Let's look at 9 crystals that contain oxygen. We use MACE 0.3.16 with MACE-MPA-0 to calculate their maximum zone-centre phonon frequency without LO shift and minimum optical phonon frequency, and the table sums them up. One column is not a calculated result: the mean atomic mass, which we read off the formula.

```
crystal      structure  max. phonon at Γ, no LO shift (cm⁻¹)  min. optical phonon at Γ (cm⁻¹)  mean atomic mass (u)
CaLiNbPbO6       F-43m                                 792.9                             -246                    44
Cu3BiO4          I-42m                                 463.1                              -83                    58
TiSiO4           P-6m2                                1154.7                              -64                    23
Nb2SnO6             R3                                 888.9                              -61                    45
AuO2            rutile                                 544.7                              -45                    76
Zr2Si3O10         Imm2                                1024.7                               30                    28
La2AlGaO6          R-3                                 687.6                               42                    47
ZnGaIn3CdO8        R3m                                 613.9                               79                    51
CaCu3Os4O12       Im-3                                 549.3                               93                    59
```

Of all these crystals, Cu3BiO4 shows the lowest maximum zone-centre phonon frequency without LO shift at 463.1 cm⁻¹, while TiSiO4 reaches 1154.7 cm⁻¹, the highest maximum zone-centre phonon frequency without LO shift here. Mean atomic mass and maximum zone-centre phonon frequency without LO shift tend to pull in opposite directions here: a higher mean atomic mass usually comes with a lower maximum zone-centre phonon frequency without LO shift. Nb2SnO6 breaks this: its mean atomic mass is 45 u against 44 u for CaLiNbPbO6, so it has the higher mean atomic mass, yet its maximum zone-centre phonon frequency without LO shift of 888.9 cm⁻¹ is higher than the 792.9 cm⁻¹ of CaLiNbPbO6. When a phonon frequency in the table shows up negative, read it as imaginary. An imaginary frequency means the crystal does not stay stable in this form.